Table of density of states near the Fermi level and net spin moment per atom: crystals that contain vanadium

Below are density of states near the Fermi level and net spin moment per atom for 12 crystals that contain vanadium. The values come from PBE calculations run in GPAW. These calculations used structures already relaxed with PBEsol. The formula alone gives the mean atomic mass. It is not an output of the calculations.

| crystal | structure | DOS within 0.2 eV of the Fermi level (states/eV per atom) | net moment per atom (μB) | mean atomic mass (u) |
|---|---|---|---|---|
| ZrHfVSe6 | P3m1 | 0.49 | 0.21 | 88.3 |
| V2In3As3 | R32 | 0.48 | 0.54 | 83.9 |
| ZrVIrSi2 | I-4m2 | 0.62 | 0.44 | 78.1 |
| Y2V2AlSb | Amm2 | 0.96 | 0.58 | 71.4 |
| VCuTeO | P4/nmm | 0.46 | 0.52 | 64.5 |
| V2Sb2P3Cl3 | Pmm2 | 0.63 | 0.39 | 54.5 |
| VNiSiGe | Pmn2_1 | 0.48 | 0.21 | 52.6 |
| VSnS4 | Cmmm | 0.37 | 0.18 | 49.6 |
| HfVO4 | R-3m | 0.48 | 0.17 | 48.9 |
| ZrHfVO6 | P3m1 | 0.31 | 0.11 | 46.3 |
| VCdO3 | P4mm | 0.47 | 0.15 | 42.3 |
| VFeN2 | P-4m2 | 0.77 | 0.14 | 33.7 |

Mean atomic mass and net spin moment per atom tend to rise together. A higher mean atomic mass usually comes with a larger net spin moment per atom. ZrHfVSe6 and VCuTeO go against this. ZrHfVSe6 has the higher mean atomic mass (88.3 u against 64.5 u), yet its net spin moment per atom is smaller: 0.21 μB against 0.52 μB.